### Table of maximum zone-centre phonon frequency without LO shift, formation energy and minimum optical phonon frequency for crystals of space group Pmm2

This file holds maximum zone-centre phonon frequency without LO shift, formation energy and minimum optical phonon frequency for 13 crystals of space group Pmm2. The values come from PET-MAD-S 1.6 calculations run in UPET. The mean atomic mass is given by the formula of each crystal. It is not a result of the calculations.

| crystal | max. phonon at Γ, no LO shift (cm⁻¹) | mean atomic mass (u) | formation energy (eV/atom) | min. optical phonon at Γ (cm⁻¹) |
|---|---|---|---|---|
| WMoN2 | 577 | 76.95 | -0.319 | 81.0 |
| YGaH2S2 | 1279 | 37.46 | -0.726 | -619.0 |
| LuZrNbAl | 265 | 96.52 | -0.099 | 61.1 |
| GaIn7As4P4 | 321 | 81.07 | -0.379 | 54.1 |
| MgInP2C2 | 1180 | 37.52 | 0.364 | -35.7 |
| ZnPbSeS | 249 | 95.90 | -0.588 | 43.1 |
| Ti4V3MoN4 | 732 | 41.36 | -1.176 | 139.6 |
| ZrTaSiGe | 361 | 93.22 | -0.362 | 37.5 |
| SiGe7 | 380 | 67.06 | 0.002 | 73.8 |
| ZnCdSeS | 274 | 72.21 | -0.850 | 62.8 |
| Si3GeC4 | 842 | 25.62 | -0.168 | 215.6 |
| ZrHfSiGe | 336 | 92.61 | -0.520 | -102.1 |
| CuAg2Sn | 174 | 99.50 | 0.092 | 55.7 |

In this table, the mean atomic mass says little about the formation energy. Compare YGaH2S2 (mean atomic mass 37.46 u, formation energy -0.726 eV/atom) with MgInP2C2 (mean atomic mass 37.52 u, formation energy 0.364 eV/atom). The mean atomic mass is close, the formation energy is clearly different. Among these crystals, the formation energy of MgInP2C2 is highest, at 0.364 eV/atom. The formation energy of Ti4V3MoN4 is lowest, at -1.176 eV/atom. Of the crystals listed, 3 contain sulfur. On average their formation energy is -0.721 eV/atom. The other crystals average -0.257 eV/atom. The table lists phonon frequencies. Imaginary frequencies are written as negative numbers. Where one appears, the structure is not stable in this form.